# Data set: crystals with the rock-salt structure and their elastic constant C44, shear modulus and lattice parameter a

This exercise uses calculated data for 9 crystals with the rock-salt structure. The table gives elastic constant C44, shear modulus and lattice parameter a, obtained with PBE+SOC in the unnamed plane-wave code.

<table>
<tr><th>crystal</th><th>C44 (GPa)</th><th>shear modulus (GPa)</th><th>a (Å)</th></tr>
<tr><td>TlI</td><td>3</td><td>6</td><td>7.096</td></tr>
<tr><td>TlBr</td><td>4</td><td>6</td><td>6.752</td></tr>
<tr><td>TlCl</td><td>4</td><td>7</td><td>6.514</td></tr>
<tr><td>HfC</td><td>172</td><td>183</td><td>4.647</td></tr>
<tr><td>HfN</td><td>117</td><td>155</td><td>4.546</td></tr>
<tr><td>ScN</td><td>167</td><td>156</td><td>4.511</td></tr>
<tr><td>NbC</td><td>168</td><td>203</td><td>4.485</td></tr>
<tr><td>NbN</td><td>70</td><td>120</td><td>4.422</td></tr>
<tr><td>TiC</td><td>168</td><td>179</td><td>4.333</td></tr>
</table>

Of all the crystals, HfC has the highest elastic constant C44, with 172 GPa. At the other end stands TlI, with 3 GPa. There is a general trend between the shear modulus and the elastic constant C44. It is not strict, but a higher shear modulus mostly means a higher elastic constant C44. An example against the trend is NbC compared with HfC. With 203 GPa against 183 GPa, NbC has the higher shear modulus. Its elastic constant C44, however, is lower: 168 GPa against 172 GPa. Of the crystals in the table, 3 contain thallium. Their average elastic constant C44 is 4 GPa. For the remaining crystals the average is 144 GPa.